Calculated values of density and lattice parameter a, crystals of space group R3m that contain tellurium

This table collects calculated density and lattice parameter a for 6 crystals of space group R3m that contain tellurium. The calculations used SevenNet-0+D3(BJ) and were carried out in SevenNet. The mean atomic mass is computed from the formula and is not an output of the calculations.

```
crystal      density (g/cm³)  mean atomic mass (u)  a (Å)
Bi3SbTe6                 7.6                   151   4.34
YBiTe3                   6.8                   136   4.33
BiSb3Te6                 7.0                   134   4.28
Bi3SbTe3S3               7.2                   123   4.20
Bi2Sb2Te3S3              6.7                   114   4.13
InSbTe2S                 6.3                   105   4.08
```

Every crystal takes the same position in the lattice parameter a ranking as in the mean atomic mass ranking. Of the crystals listed, 3 contain sulfur. Their mean lattice parameter a is 4.14 Å, while the others average 4.32 Å.